## Table of surface energy and mean nearest-neighbour distance: films that contain tungsten

The table collects calculated surface energy and mean nearest-neighbour distance for 10 films that contain tungsten. The method was MACE-MPA-0, and the program MACE.

| crystal | crystal structure | film | surface energy (J/m²) | mean nearest-neighbour distance (Å) |
|---|---|---|---|---|
| WMo(100) | Cmmm | 7.9 Å | 3.6 | 2.68 |
| WMo3(0001) | R-3m | 4.6 Å | 3.2 | 2.49 |
| NbW(100) | Cmmm | 6.4 Å | 3.0 | 2.71 |
| NbCr2WN2(100) | P4/nmm | 6.0 Å | 2.5 | 2.02 |
| WMoSi4(001) | I4_1/amd | 11.7 Å | 2.2 | 2.57 |
| Cr2WP3(11-20) | P-6m2 | 9.3 Å | 2.1 | 2.32 |
| VWN2(100) | Imm2 | 8.5 Å | 2.1 | 2.04 |
| W3Si5Ge(100) | Fmm2 | 4.6 Å | 1.7 | 2.54 |
| IrWO4(100) | Cmmm | 6.6 Å | 1.1 | 1.97 |
| TiWO5(100) | Pmn2_1 | 9.5 Å | 0.6 | 1.83 |

No crystal in the table exceeds NbW(100) in mean nearest-neighbour distance, which reaches 2.71 Å there, and none falls below TiWO5(100), at 1.83 Å. By and large, surface energy and mean nearest-neighbour distance rise together in this table, with a higher surface energy usually meaning a larger mean nearest-neighbour distance. Compare NbCr2WN2(100) with W3Si5Ge(100). The surface energy of NbCr2WN2(100) is 2.5 J/m², that of W3Si5Ge(100) 1.7 J/m², and yet the mean nearest-neighbour distance of NbCr2WN2(100) (2.02 Å) is smaller than that of W3Si5Ge(100) (2.54 Å).